**Crystals of three elements, calculated volume per atom, effective electron mass and minimum direct gap**

This table holds calculated volume per atom, effective electron mass and minimum direct gap for 7 crystals of three elements. The method is r2SCAN, and the program is VASP 6.6.1. The column of mean atomic mass follows directly from each formula.

| crystal | structure | volume per atom (Å³) | mean atomic mass (u) | electron mass (mₑ) | minimum direct gap (eV) |
|---|---|---|---|---|---|
| Zn5HgTe6 | Cm | 29.6 | 107.76 | 0.093 | 1.3 |
| K2PtBr4 | P4/mmm | 34.0 | 84.70 | 0.725 | 1.7 |
| Lu3GaO6 | R3 | 12.6 | 69.06 | 0.378 | 4.4 |
| YAlAs2 | P3m1 | 28.2 | 66.43 | 0.139 | 1.8 |
| ZrHf3O8 | Immm | 12.5 | 62.89 | 0.879 | 4.3 |
| YGaN2 | C2/m | 12.5 | 46.66 | 0.441 | 2.2 |
| Li3InF6 | Fm-3m | 12.5 | 24.96 | 0.697 | 5.9 |

The minimum direct gap is largest for Li3InF6, at 5.9 eV, and smallest for Zn5HgTe6, at 1.3 eV. Crystals with a larger minimum direct gap mostly have a smaller volume per atom. Against this tendency, the minimum direct gap of Lu3GaO6 exceeds that of YGaN2 (4.4 eV against 2.2 eV), while its volume per atom is larger: 12.6 Å³ against 12.5 Å³.